# Net spin moment per atom and density for a set of crystals that contain manganese

For 13 crystals that contain manganese, the net spin moment per atom and density were calculated with PBEsol, using Quantum ESPRESSO 7.5, and the results are collected in the following table.

```
crystal	structure	net moment per atom (μB)	density (g/cm³)
Mn2MoSiO7	Cm	0.909	4.3
Sr3Mn2O8	R-3m	0.308	4.8
MnO2	Pnnm	0.000	5.3
MnZn4	Im-3m	0.000	5.9
MnAlGe	P4/nmm	0.594	5.9
MnCdSe2	R-3m	0.000	6.6
Mn2AlCu	Pmmm	1.361	6.7
MnCoSi	Pnma	1.101	6.9
Mn2AsP	Pmn2_1	0.740	7.1
MnCoTe2	P-3m1	0.774	8.2
MnNi2Sb	Heusler	0.971	9.2
MnBi	NiAs type	1.716	10.0
MnAu	CsCl type	2.022	13.3
```

- The highest density in the table is found for MnAu, at 13.3 g/cm³, and the lowest density for Mn2MoSiO7, at 4.3 g/cm³.
- If the crystals are compared pairwise, the one with the larger net spin moment per atom mostly also has the higher density.
- Exceptions do occur. For Mn2MoSiO7, a net spin moment per atom of 0.909 μB is found together with a density of 4.3 g/cm³, and for MnCdSe2, a net spin moment per atom of 0.000 μB together with a density of 6.6 g/cm³. Thus Mn2MoSiO7 has the larger net spin moment per atom, but its density is lower.
- The same is observed for Mn2AlCu relative to MnCoTe2: with 1.361 μB against 0.774 μB, the net spin moment per atom of Mn2AlCu is larger, and yet its density is lower, at 6.7 g/cm³ compared with 8.2 g/cm³.